Computed band gaps in crystals that contain silver

The values in this table were calculated, not taken from elsewhere: band gaps for 17 crystals that contain silver, from PBEsol runs in SIESTA. Before these runs, the structures had already been relaxed with HSE06. The mean atomic mass was not a result of the calculations but followed from the formula.

| crystal | structure | band gap (eV) | mean atomic mass (u) |
|---|---|---|---|
| AgInTe2 | I-42d | 0.2 | 119.5 |
| CdAg2SiTe4 | I-4 | 0.7 | 108.3 |
| CdAg2SiTe4 | I-42m | 0.3 | 108.3 |
| AgSbSeS | R3m | 0.0 | 85.2 |
| InAgSeS | R3m | 0.0 | 83.4 |
| Ag2SiSe3 | Cmc2_1 | 0.6 | 80.1 |
| Zn2GaAgSe4 | I-42m | 0.7 | 78.0 |
| Zn4AlGaAg2Se8 | Amm2 | 0.9 | 75.4 |
| AlAgSe2 | I-42d | 1.4 | 73.2 |
| Zn2AlAgSe4 | I-42m | 1.1 | 72.7 |
| CdAg2SnS4 | Pmn2_1 | 0.4 | 71.9 |
| Cd2Ag4GeSnS8 | Pm | 0.5 | 69.0 |
| CdAg2GeS4 | Pmn2_1 | 0.7 | 66.1 |
| Ag4WMoO8 | F-43m | 1.7 | 59.9 |
| InAg2BS4 | I-4 | 1.1 | 58.7 |
| Ag2MoO4 | spinel | 1.9 | 53.7 |
| GaAg2BS4 | I-4 | 1.7 | 53.1 |

The band gap and the mean atomic mass tended to move in opposite directions: where the band gap was larger, the mean atomic mass was mostly lower. This did not hold for CdAg2SiTe4 (I-4) compared with CdAg2SnS4. With a larger band gap of 0.7 eV against 0.4 eV, CdAg2SiTe4 (I-4) still had a higher mean atomic mass, 108.3 u against 71.9 u.